**Table of mean nearest-neighbour distance and density for crystals of two elements**

We calculated the mean nearest-neighbour distance and density of 13 crystals of two elements with PBEsol in VASP. The table collects the results. Mean atomic masses are taken from the formulas, not from the calculations.

\begin{tabular}{lrrrr}
\hline
crystal & structure & mean atomic mass (u) & mean nearest-neighbour distance (Å) & density (g/cm³) \\
\hline
SO2 & P4\_12\_12 & 21 & 1.45 & 1.782 \\
MnN & I4/mmm & 34 & 2.02 & 6.711 \\
Fe3Ni2 & I4/mmm & 57 & 2.42 & 8.560 \\
Co3Ni & Imm2 & 59 & 2.43 & 9.449 \\
YNi5 & P6/mmm & 64 & 2.46 & 8.127 \\
CoTe2 & CdI2 type & 105 & 2.52 & 8.081 \\
CoRu3 & Pmm2 & 91 & 2.56 & 11.959 \\
Ti2Ru & antifluorite & 66 & 2.57 & 6.248 \\
ZrAs & P6\_3/mmc & 83 & 2.68 & 6.926 \\
HfAl2 & P6\_3/mmc & 77 & 2.73 & 7.604 \\
La7Ni3 & P6\_3mc & 115 & 2.82 & 7.131 \\
EuSn3 & Cu3Au type & 127 & 3.30 & 8.248 \\
NdMg & P4/mmm & 84 & 3.34 & 4.872 \\
\hline
\end{tabular}

The mean nearest-neighbour distance is largest for NdMg (3.34 Å) and smallest for SO2 (1.45 Å). Crystals with a larger mean nearest-neighbour distance tend to have a higher mean atomic mass.

HfAl2 runs against this tendency: its mean nearest-neighbour distance is larger than that of CoTe2 (2.73 Å vs. 2.52 Å), but its mean atomic mass is lower (77 u vs. 105 u). Likewise, ZrAs has a larger mean nearest-neighbour distance than CoRu3 (2.68 Å vs. 2.56 Å) but a lower mean atomic mass (83 u vs. 91 u). For EuSn3 and NdMg, the mean nearest-neighbour distance is almost the same (3.30 Å, 3.34 Å), while the mean atomic mass differs clearly (127 u, 84 u).